## Point defects in crystals that contain zirconium: density of states near the Fermi level and defect formation energy

The table lists 9 point defects in crystals that contain zirconium with their density of states near the Fermi level and defect formation energy. We calculate all values with PBEsol in VASP.

| crystal | crystal structure | defect | DOS within 0.4 eV of the Fermi level (states/eV per atom) | defect formation energy (eV) |
|---|---|---|---|---|
| ZrAl6W | C2/m | Zr-on-Al antisite (next to 8 Al, 2 W and 2 Zr), +1% biaxial strain in the (001) plane, cell of 24 atoms | 0.287 | 0.08 |
| BaSrZrNbO6 | F-43m | Zr-on-Sr antisite, cell of 40 atoms | 0.341 | 5.61 |
| Zr4N3 | R3m | N vacancy (site 1 of 3), cell of 27 atoms | 0.514 | 0.14 |
| Zr3HfC3N | R3m | Hf-on-Zr antisite (site 1 of 3), cell of 32 atoms | 0.182 | −0.19 |
| ZrTi3Si8 | Cm | Si-on-Ti antisite (site 1 of 2), cell of 24 atoms | 0.307 | 4.32 |
| ZrHfTiN3 | P3m1 | N interstitial, +1.5% biaxial strain in the (0001) plane, cell of 25 atoms | 0.322 | 3.22 |
| ZrAlWC | P-6m2 | N interstitial, cell of 33 atoms | 0.487 | −1.10 |
| ZrTi2N3 | I4/mmm | N vacancy (next to 2 Ti and 4 Zr), cell of 29 atoms | 0.415 | 3.16 |
| ZrHf3CN3 | Pmm2 | Zr vacancy, cell of 31 atoms | 0.221 | 4.45 |

The defect formation energy of the Zr-on-Sr antisite in BaSrZrNbO6 is 5.61 eV. This is the highest value here. The lowest value belongs to the N interstitial in ZrAlWC, at −1.10 eV. In this table the density of states near the Fermi level and the defect formation energy show no clear relation.

The defects have no charge, and their energies assume exchange of atoms with the pure elements.